Below are minimum direct gaps for 16 crystals that contain magnesium. These are calculated values, obtained with LDA in SIESTA. All structures had first been relaxed using PBEsol. The atomic mass column is taken from the formula. It was not calculated.

| crystal | mean atomic mass (u) | minimum direct gap (eV) |
|---|---|---|
| MgAl2O4 (Cmcm) | 20.3 | 5.08 |
| MgAl2O4 (R3m) | 20.3 | 4.52 |
| Mg2SiGeO6 (Cm) | 24.5 | 3.24 |
| MgZrAl2O6 (Imm2) | 26.5 | 3.50 |
| Mg5SnO6 (Cm) | 28.0 | 2.12 |
| Mg2As2O7 (C2/m) | 28.2 | 3.03 |
| MgSiP2 (Pna2_1) | 28.6 | 1.77 |
| MgZnO2 (I4_1/amd) | 30.4 | 3.14 |
| Mg2SiSnN4 (I-4) | 31.4 | 2.61 |
| MgZnGa4O8 (F-43m) | 35.5 | 3.00 |
| Sr2MgWO6 (I4/m) | 47.9 | 2.93 |
| MgZn2Se2S (Cmc2_1) | 57.5 | 2.02 |
| Mg4TeSe3 (Cm) | 57.7 | 1.94 |
| Mg2Zn4Te3S3 (P3m1) | 65.8 | 0.70 |
| Mg2Cd4Te3S3 (P3m1) | 81.4 | 0.30 |
| MgZn3Te4 (P6_3mc) | 91.4 | 1.46 |

Where the minimum direct gap is larger, the mean atomic mass is mostly lower. Compare Sr2MgWO6 with MgSiP2. The minimum direct gap is 2.93 eV for Sr2MgWO6 and 1.77 eV for MgSiP2. The mean atomic mass is 47.9 u for Sr2MgWO6 and 28.6 u for MgSiP2, so Sr2MgWO6 has the higher mean atomic mass despite its larger minimum direct gap. MgZnO2 is another exception. It has the larger minimum direct gap (3.14 eV against 2.12 eV for Mg5SnO6), but its mean atomic mass is higher: 30.4 u against 28.0 u.